We consider 17 crystals with the Heusler structure. Their elastic constant C12, elastic constant C44 and lattice parameter a were computed in VASP at the PBEsol level and are listed below.

```json
[
  {"crystal": "MgZnAg2", "C12 (GPa)": 87, "C44 (GPa)": 61.1, "a (Å)": 6.376},
  {"crystal": "ScAlAu2", "C12 (GPa)": 122, "C44 (GPa)": 37.3, "a (Å)": 6.508},
  {"crystal": "Mn2FeCo", "C12 (GPa)": 198, "C44 (GPa)": 159.5, "a (Å)": 5.578},
  {"crystal": "Zn2RhRu", "C12 (GPa)": 185, "C44 (GPa)": 128.6, "a (Å)": 5.961},
  {"crystal": "AgRu2W", "C12 (GPa)": 268, "C44 (GPa)": 148.8, "a (Å)": 6.167},
  {"crystal": "Ac2ZnPb", "C12 (GPa)": 41, "C44 (GPa)": 22.6, "a (Å)": 7.972},
  {"crystal": "GaCo2Re", "C12 (GPa)": 241, "C44 (GPa)": 135.9, "a (Å)": 5.806},
  {"crystal": "Ca2LiGa", "C12 (GPa)": 21, "C44 (GPa)": 30.7, "a (Å)": 7.400},
  {"crystal": "LiSc2Rh", "C12 (GPa)": 65, "C44 (GPa)": 28.6, "a (Å)": 6.485},
  {"crystal": "MnCo2Sb", "C12 (GPa)": 151, "C44 (GPa)": 110.2, "a (Å)": 5.929},
  {"crystal": "YCdAg2", "C12 (GPa)": 79, "C44 (GPa)": 35.8, "a (Å)": 6.864},
  {"crystal": "TaFe2W", "C12 (GPa)": 233, "C44 (GPa)": 75.6, "a (Å)": 6.003},
  {"crystal": "LiGa2Co", "C12 (GPa)": 101, "C44 (GPa)": 103.8, "a (Å)": 5.790},
  {"crystal": "HfInRh2", "C12 (GPa)": 206, "C44 (GPa)": 92.0, "a (Å)": 6.398},
  {"crystal": "ZrInAu2", "C12 (GPa)": 137, "C44 (GPa)": 65.1, "a (Å)": 6.717},
  {"crystal": "LaCdHg2", "C12 (GPa)": 58, "C44 (GPa)": 24.5, "a (Å)": 7.294},
  {"crystal": "YInCu2", "C12 (GPa)": 75, "C44 (GPa)": 50.5, "a (Å)": 6.539}
]
```

The elastic constant C44 and the lattice parameter a tend to move in opposite directions. Where the elastic constant C44 is higher, the lattice parameter a is mostly smaller. AgRu2W is an exception. Its elastic constant C44 is higher than that of LiGa2Co (148.8 GPa against 103.8 GPa). Yet its lattice parameter a, 6.167 Å, is larger than that of LiGa2Co, 5.790 Å. Another exception appears when ZrInAu2 is compared with LiSc2Rh. ZrInAu2 has a higher elastic constant C44 (65.1 GPa against 28.6 GPa). Its lattice parameter a is still larger (6.717 Å against 6.485 Å). The lattice parameter a reaches its maximum for Ac2ZnPb and its minimum for Mn2FeCo. The two values are 7.972 Å and 5.578 Å.